### Crystals that contain vanadium, calculated densities of states near the Fermi level

For 17 crystals that contain vanadium, we calculated the densities of states near the Fermi level with PBEsol, using VASP. The results are collected in the table below. The column with the mean atomic mass needs no calculation, since the formula fixes it.

| crystal | DOS within 0.2 eV of the Fermi level (states/eV per atom) | mean atomic mass (u) |
|---|---|---|
| V2WCN2 (Amm2) | 0.149 | 54.29 |
| VW2Si6 (Immm) | 0.304 | 65.24 |
| TiTa2VC4 (P2/m) | 0.396 | 63.59 |
| YVAl6 (I4mm) | 0.430 | 37.72 |
| VW3N5 (Cm) | 0.445 | 74.72 |
| VCrP2 (P-3m1) | 0.468 | 41.22 |
| TiTa2V2C5 (I4/mmm) | 0.477 | 57.17 |
| Ti2Ta2VN5 (I4mm) | 0.494 | 57.86 |
| VO2 (P4_2/mnm) | 0.507 | 27.65 |
| ZrHfVN3 (I4mm) | 0.509 | 60.45 |
| VCu4O4 (I-4) | 0.522 | 41.01 |
| V2W3C5 (P-6m2) | 0.536 | 71.35 |
| VAlSe2O2 (Cmmm) | 0.605 | 44.64 |
| VCdBi2 (R-3m) | 0.697 | 145.33 |
| V3InCu3Pd (P4mm) | 0.798 | 70.59 |
| V2MnSi (Heusler) | 1.362 | 46.23 |
| V7Mn (I4/mmm) | 1.363 | 51.44 |

For these crystals, knowing the mean atomic mass tells you little about the density of states near the Fermi level. If we take only the 4 crystals that contain tungsten, the mean density of states near the Fermi level is 0.358 states/eV per atom, compared with 0.664 states/eV per atom for the remaining ones.